# Table of effective hole mass and band gap for crystals of space group R3m

The table below holds the effective hole mass and band gap for 7 crystals of space group R3m. All values are computed with PW91 in VASP. I took the crystal structures as relaxed with PBEsol and did not relax them again.

| crystal | hole mass (mₑ) | band gap (eV) |
|---|---|---|
| Zr2AuRhSn2 | 0.6 | 0.9 |
| Cd5Te4S | 0.2 | 0.4 |
| Ti2Pt2SiGe | 0.7 | 0.9 |
| Cd5Te4Se | 0.2 | 0.5 |
| Zr2CoAuSn2 | 0.5 | 0.8 |
| Al2CS | 0.5 | 0.9 |
| Al2B2Sb2AsP | 0.2 | 0.7 |

On the whole, a larger effective hole mass goes with a larger band gap in this table.